### Computed density of states near the Fermi level and work function of films with (11-20) faces

The table lists 9 films with (11-20) faces with their density of states near the Fermi level and work function. All values were calculated with PBEsol in GPAW 26.7.0. The structures used here come from an earlier relaxation with PBE.

```
crystal         crystal structure                   film  DOS within 0.2 eV of the Fermi level (states/eV per atom)  work function (eV)
CoRh(11-20)               WC type                  9.3 Å                                                       1.33               4.591
MoN(11-20)                WC type                  4.3 Å                                                       0.75               4.202
VN(11-20)                 WC type                  6.9 Å                                                       0.69               4.131
CuPt(11-20)                  R-3m                  6.8 Å                                                       0.68               4.772
In4AuPt(11-20)               R-3m                  4.6 Å                                                       0.53               4.165
WN(11-20)                 WC type                  8.6 Å                                                       0.51               4.605
Ta2WN3(11-20)                   –  9 Å, W at the surface                                                       0.47               4.835
CuAu(11-20)               WC type                  8.6 Å                                                       0.34               4.912
Be(11-20)                     hcp                 10.2 Å                                                       0.08               3.042
```

The density of states near the Fermi level spans a range from 0.08 states/eV per atom for Be(11-20) to 1.33 states/eV per atom for CoRh(11-20). Knowing the work function of a crystal in this table does not tell us much about its density of states near the Fermi level. Take CoRh(11-20), with a work function of 4.591 eV, and WN(11-20), with 4.605 eV. The two are close. The density of states near the Fermi level, at 1.33 states/eV per atom and 0.51 states/eV per atom, is not.